Results for crystals that contain chlorine: band gap and effective electron mass

For 7 crystals that contain chlorine, the band gap and effective electron mass were calculated with PBEsol using VASP, and the results are collected in the table below. The geometries used here were obtained from an earlier relaxation with PBE. The mean atomic mass column is taken from the formula rather than from the calculations.

| crystal | structure | mean atomic mass (u) | band gap (eV) | electron mass (mₑ) |
|---|---|---|---|---|
| Cs2BrCl | P4mm | 95 | 4.222 | 0.332 |
| Li6CdCl8 | Fm-3m | 29 | 4.044 | 0.469 |
| K2ClF | Pma2 | 33 | 4.938 | 0.519 |
| K6CdCl8 | Fm-3m | 42 | 4.023 | 0.603 |
| Cs2Sn4Br5Cl5 | Cm | 82 | 2.874 | 0.627 |
| BaCaCl2F2 | R-3m | 48 | 3.156 | 0.996 |
| Cs2NaAuCl6 | I4/mmm | 70 | 0.958 | 1.729 |

Of the crystals listed, K2ClF has the largest band gap (4.938 eV) and Cs2NaAuCl6 the smallest (0.958 eV). Sorting the table by band gap shows the effective electron mass generally decreasing, with some exceptions.

K2ClF and Cs2BrCl go against this tendency. K2ClF has the larger band gap (4.938 eV against 4.222 eV), yet its effective electron mass is larger (0.519 mₑ against 0.332 mₑ). The mean band gap is 2.685 eV among the 3 crystals that contain caesium and 4.040 eV among the rest.